Results for crystals that contain carbon: longitudinal speed of sound, Debye temperature and density

The longitudinal speed of sound, Debye temperature and density of 15 crystals that contain carbon were computed at the PBEsol level with the unnamed plane-wave code. The table below gives the results.

| crystal | structure | longitudinal speed of sound (km/s) | elastic Debye temperature (K) | density (g/cm³) |
|---|---|---|---|---|
| Ti3Al3C5 | P6_3/mmc | 10.115 | 924.7 | 4.090 |
| Ti4AlInC2 | P-6m2 | 7.478 | 629.5 | 5.243 |
| Ti2VC3 | P-3m1 | 10.311 | 974.7 | 5.341 |
| Ti2VC3 | Immm | 10.309 | 975.0 | 5.343 |
| Nb3Al3C5 | P6_3/mmc | 8.742 | 766.7 | 5.732 |
| TiV2CN2 | P-6m2 | 9.854 | 927.4 | 5.866 |
| Ga4C3 | R-3m | 6.825 | 585.1 | 6.098 |
| NbAlMoC | P-6m2 | 7.250 | 591.1 | 6.913 |
| Cr6Cu2CN | Fm-3m | 7.378 | 566.1 | 7.276 |
| ZrNbC2 | P4/nmm | 8.573 | 749.8 | 7.309 |
| NbC | WC type | 7.465 | 550.8 | 7.675 |
| GaMo2C | R3m | 6.529 | 522.8 | 8.790 |
| HfTiC2 | I4_1/amd | 7.287 | 651.2 | 9.347 |
| WGeC2 | P3m1 | 5.954 | 457.6 | 9.398 |
| TaVWC2 | R3m | 6.275 | 513.6 | 12.975 |

Of all entries, TaVWC2 gave the highest density (12.975 g/cm³) and Ti3Al3C5 the lowest (4.090 g/cm³). In general, the density was lower where the longitudinal speed of sound was higher.

An exception appeared between NbC and Ga4C3. The longitudinal speed of sound was 7.465 km/s for NbC and 6.825 km/s for Ga4C3, but the density was 7.675 g/cm³ and 6.098 g/cm³, so the density of NbC was higher. Averaged over the 4 crystals that contain aluminium, the density was 5.495 g/cm³, against 7.765 g/cm³ for the rest.